Computed mean nearest-neighbour distance and density of crystals that contain tungsten

For 13 crystals that contain tungsten, the mean nearest-neighbour distance and density given below were calculated with PET-OMat-S using UPET. Unlike the other columns, the mean atomic mass derives from the formula rather than from the calculations.

```
crystal    structure  mean atomic mass (u)  mean nearest-neighbour distance (Å)  density (g/cm³)
TaW             Ama2                 182.4                                2.667             17.3
Ta2W3Mo         Cmm2                 168.2                                2.751             16.7
TiW3            C2/m                 149.8                                2.724             15.4
TaWMo2       Heusler                 139.2                                2.770             14.1
Ni2WMo2         C2/m                  98.6                                2.605             11.8
Ta2W2CN3        P3m1                  98.0                                2.199             15.1
TaW2C3          Amm2                  97.4                                2.216             14.9
NbW3C3           R3m                  97.2                                2.160             13.8
WMoSi2Ge2       P4mm                  80.2                                2.645              9.2
NbWC2         P4/mmm                  75.2                                2.215             11.4
CrNi10W           Cm                  68.6                                2.479             10.1
TaWO5           Amm2                  63.5                                1.940              7.4
CrWO6           P4/n                  41.5                                1.731              4.8
```

The mean nearest-neighbour distance ranges from 1.731 Å for CrWO6 to 2.770 Å for TaWMo2. Crystals with a higher mean atomic mass generally have a larger mean nearest-neighbour distance as well. TaW has a higher mean atomic mass than TaWMo2 (182.4 u against 139.2 u), yet its mean nearest-neighbour distance is smaller, at 2.667 Å against 2.770 Å. Another counterexample is Ta2W2CN3, whose mean atomic mass is higher than that of WMoSi2Ge2 (98.0 u against 80.2 u), while its mean nearest-neighbour distance, at 2.199 Å, is smaller than the 2.645 Å of WMoSi2Ge2.